### Bulk modulus, mean nearest-neighbour distance and longitudinal speed of sound for crystals that contain zirconium

This table gives the bulk modulus, mean nearest-neighbour distance and longitudinal speed of sound of 13 crystals that contain zirconium. The values come from PBEsol calculations run in VASP.

```
crystal    structure  bulk modulus (GPa)  mean nearest-neighbour distance (Å)  longitudinal speed of sound (km/s)
ZrSi5N8        F-43m                 269                                 1.86                               10.10
SrZrO2           R3m                  76                                 2.13                                5.12
ZrTi2C3         Immm                 250                                 2.18                                9.21
ZrNbN           P3m1                 213                                 2.20                                6.75
Zr2TaNbN4      P-6m2                 304                                 2.21                                7.46
Zr2CN           Pmmn                 252                                 2.29                                8.38
Zr2CN           R-3m                 252                                 2.31                                8.38
Zr2BC         P4/mmm                 200                                 2.38                                7.62
Zr2HfC      P6_3/mmc                 130                                 2.52                                5.19
ZrS        rock salt                 149                                 2.58                                6.24
ZrTaV4         F-43m                 180                                 2.67                                4.84
ZrGe       rock salt                 120                                 2.71                                5.23
MgZrGaRu       F-43m                 132                                 2.78                                5.11
```

A higher longitudinal speed of sound tends to go with a higher bulk modulus. The rule does not hold for every pair. Against the trend, the bulk modulus of ZrTi2C3 is lower than that of Zr2TaNbN4, at 250 GPa against 304 GPa. This holds although the longitudinal speed of sound of ZrTi2C3 is higher, at 9.21 km/s against 7.46 km/s. The highest bulk modulus in the table belongs to Zr2TaNbN4, at 304 GPa. The lowest belongs to SrZrO2, at 76 GPa.